## Computed maximum shift of a host atom and defect formation energy for point defects in crystals that contain sulfur

The table lists the maximum shift of a host atom and defect formation energy of 11 point defects in crystals that contain sulfur, all calculated with MACE-MPA-0 in MACE 0.3.16.

\begin{tabular}{lrrrr}
\hline
crystal & crystal structure & defect & max. shift of a host atom (Å) & defect formation energy (eV) \\
\hline
CuS2 & Pa-3 & Cu vacancy, cell of 23 atoms & 0.047 & 0.556 \\
Zn4SeS3 & P-43m & Se-on-S antisite, cell of 32 atoms & 0.088 & 0.216 \\
Co2NiS4 & spinel & S-on-Ni antisite, cell of 28 atoms & 0.242 & 2.459 \\
ZrSeS & – & Se vacancy (site 2 of 3), sheet, cell of 23 atoms & 0.360 & 2.236 \\
In4Se3S3 & R32 & H interstitial, cell of 31 atoms & 0.366 & 0.088 \\
Cd2SnS3 & P-3m1 & S vacancy (next to 3 Cd and 3 Sn), cell of 23 atoms & 0.376 & 1.474 \\
Ga2CS & R3m & S-on-C antisite, cell of 28 atoms & 0.411 & -1.628 \\
Cu3SbS4 & I-42m & Cu-on-S antisite, cell of 32 atoms & 0.435 & 1.584 \\
PbS & rock salt & O interstitial, cell of 33 atoms & 0.480 & -0.721 \\
MgZnS2 & P-4m2 & S vacancy, +1.5\% biaxial strain in the (001) plane, cell of 31 atoms & 0.781 & 4.058 \\
Sn2TeS3 & Ima2 & S interstitial, cell of 25 atoms & 0.972 & 0.838 \\
\hline
\end{tabular}

Of all entries, the S interstitial in Sn2TeS3 shows the largest maximum shift of a host atom and the Cu vacancy in CuS2 the smallest, with 0.972 Å and 0.047 Å respectively. The maximum shift of a host atom gives no clear indication of the defect formation energy here.

For the defects, which are neutral, the energies assume that atoms are exchanged with the pure elements.